Results for crystals of space group Pm: formation energy and effective electron mass

The values in the table come from PBEsol calculations in VASP and give the formation energy and effective electron mass of 10 crystals of space group Pm. The formula fixes the mean atomic mass, so this column does not depend on the calculations.

\begin{tabular}{lrrr}
\hline
crystal & formation energy (eV/atom) & electron mass (mₑ) & mean atomic mass (u) \\
\hline
MgZn7Se8 & -0.7240 & 0.1 & 70 \\
HfGeSn4N8 & -0.1382 & 0.2 & 60 \\
La2LuScO6 & -3.5655 & 0.6 & 59 \\
Al3GaInAs2P3 & -0.3968 & 0.1 & 51 \\
Na8Tl2Br2Cl3F5 & -1.9704 & 1.3 & 48 \\
MgZn7S8 & -0.8815 & 0.2 & 46 \\
WSiO5 & -2.2396 & 2.3 & 42 \\
Al4SnPbO8 & -2.5442 & 0.8 & 40 \\
MgZn7O8 & -1.6433 & 0.2 & 38 \\
Al2GaInO6 & -2.3685 & 0.3 & 33 \\
\hline
\end{tabular}

The table shows a general tendency for the effective electron mass to decrease as the formation energy increases, although not in every case. The tendency does not hold for WSiO5 and La2LuScO6. With −2.2396 eV/atom against −3.5655 eV/atom, WSiO5 has the higher formation energy, yet its effective electron mass is larger: 2.3 mₑ against 0.6 mₑ. For the crystals that contain magnesium, 3 in number, the mean effective electron mass is 0.2 mₑ, while the remaining crystals average 0.8 mₑ.